Results for crystals that contain germanium: formation energies

We calculated the formation energies of 13 crystals that contain germanium with r2SCAN, using GPAW. The results are collected in the table. The mean atomic mass was not a result of the calculations. It follows from the formula.

<table>
<tr><th>crystal</th><th>mean atomic mass (u)</th><th>formation energy (eV/atom)</th></tr>
<tr><td>BaPtGe (P2_13)</td><td>135</td><td>-1.0066</td></tr>
<tr><td>CaAuGe (P-62m)</td><td>103</td><td>-0.6296</td></tr>
<tr><td>BaZnGeSb2 (P-6m2)</td><td>104</td><td>-0.3630</td></tr>
<tr><td>Ta4Si7Ge (Imm2)</td><td>83</td><td>-0.3341</td></tr>
<tr><td>RhGe (CsCl type)</td><td>88</td><td>-0.2489</td></tr>
<tr><td>Co3PtGe4 (Pm)</td><td>83</td><td>-0.1933</td></tr>
<tr><td>WMoSi2Ge2 (Cmm2)</td><td>80</td><td>-0.1689</td></tr>
<tr><td>CuAgHgGeTe4 (Ama2)</td><td>119</td><td>-0.0929</td></tr>
<tr><td>Si10GePb (Cm)</td><td>47</td><td>0.1201</td></tr>
<tr><td>Si3Ge2Sn3 (Cm)</td><td>73</td><td>0.1872</td></tr>
<tr><td>Si2Ge3Sn2C (Pmm2)</td><td>65</td><td>0.2684</td></tr>
<tr><td>SiGe4C5 (Cm)</td><td>38</td><td>0.5720</td></tr>
<tr><td>GeSnC2 (P3m1)</td><td>54</td><td>0.7673</td></tr>
</table>

- In most cases, the crystals with the higher mean atomic mass showed the lower formation energy.
- The trend did not hold for CuAgHgGeTe4 and Ta4Si7Ge: CuAgHgGeTe4 had the higher mean atomic mass (119 u, against 83 u for Ta4Si7Ge), but its formation energy, -0.0929 eV/atom, was higher than that of Ta4Si7Ge, -0.3341 eV/atom.
- GeSnC2 came out with the highest formation energy, 0.7673 eV/atom, while BaPtGe had the lowest formation energy, -1.0066 eV/atom.

These calculations said nothing about whether each crystal can be made. Some are known only on paper.